## Sheets that contain selenium: layer spacing, energy above the bulk and mean nearest-neighbour distance

The table lists 12 sheets that contain selenium. For each, it gives the layer spacing, energy above the bulk and mean nearest-neighbour distance. All values were calculated with PET-OMat-S+D3(BJ) in UPET.

```
crystal	form	layer spacing (Å)	energy above the bulk (J/m²)	mean nearest-neighbour distance (Å)
AlGaIn2Se6	2 layers	6.0116	0.296	2.496
Hf3SeS5	3 layers	5.8291	0.426	2.551
Ga6SeS5	2 layers	7.7447	0.295	2.358
GaSb3Te2SeS3	2 layers	9.1682	0.395	2.670
Sn4Se5S3	2 layers	6.0020	0.362	2.646
PtSnSe3S	2 layers	5.3896	0.513	2.505
HfSe2	3 layers	6.0778	0.446	2.669
Mo3TeSe4S	2 layers	6.4714	0.570	2.505
Ga3Te2Se	2 layers	7.2829	0.294	2.525
ZrHfSe4	2 layers	6.0709	0.462	2.672
YInSe2S	2 layers	9.2629	0.368	2.707
HfSn2Se6	2 layers	6.0724	0.385	2.698
```

There is no clear trend between the mean nearest-neighbour distance and the layer spacing. High and low values are mixed. The top value of the mean nearest-neighbour distance belongs to YInSe2S: 2.707 Å. The bottom value belongs to Ga6SeS5: 2.358 Å.